### Crystals of space group P-4m2: shear modulus and minimum optical phonon frequency

The shear modulus and minimum optical phonon frequency of 18 crystals of space group P-4m2 fill the table below. None of these numbers is measured. UPET computes them all with PET-OMat-S.

| crystal | shear modulus (GPa) | min. optical phonon at Γ (cm⁻¹) |
|---|---|---|
| Sc2Co3Ru3C2 | 112 | 107.54 |
| InBN2 | 105 | 239.94 |
| Co2Ni3Ru3 | 102 | 126.88 |
| Fe2Co3Ni3 | 87 | 156.87 |
| MnCo2Ni4Ru | 83 | 139.26 |
| Mn3In2Re3C2 | 76 | 70.74 |
| TiPt2Mo5 | 72 | 79.39 |
| Lu2FeRuSi2 | 58 | 89.55 |
| Si2GeSn | 40 | 78.86 |
| Ga2FeMoGe2 | 36 | 55.05 |
| La2FeRuSi2 | 34 | 87.81 |
| Al3CuAs2Se2 | 34 | 60.79 |
| PtSnS4 | 28 | 49.89 |
| In4SbP2N | 24 | 38.26 |
| Pt2NCl | 24 | 100.11 |
| LuMgAl3In3 | 20 | 63.15 |
| TiAl2GaSb4 | 16 | 38.88 |
| Li2VSe2 | 11 | 98.98 |

Crystals with a higher shear modulus mostly have a higher minimum optical phonon frequency as well. With a shear modulus of 36 GPa, Ga2FeMoGe2 outranks Li2VSe2 at 11 GPa. Its minimum optical phonon frequency, however, comes out lower: 55.05 cm⁻¹ for Ga2FeMoGe2 against 98.98 cm⁻¹ for Li2VSe2. Among the crystals, 3 contain nickel. Their mean minimum optical phonon frequency is 141.00 cm⁻¹, against 83.93 cm⁻¹ for all the others.

Whether every one of these crystals can be made is a question such calculations leave open. Some exist only on paper.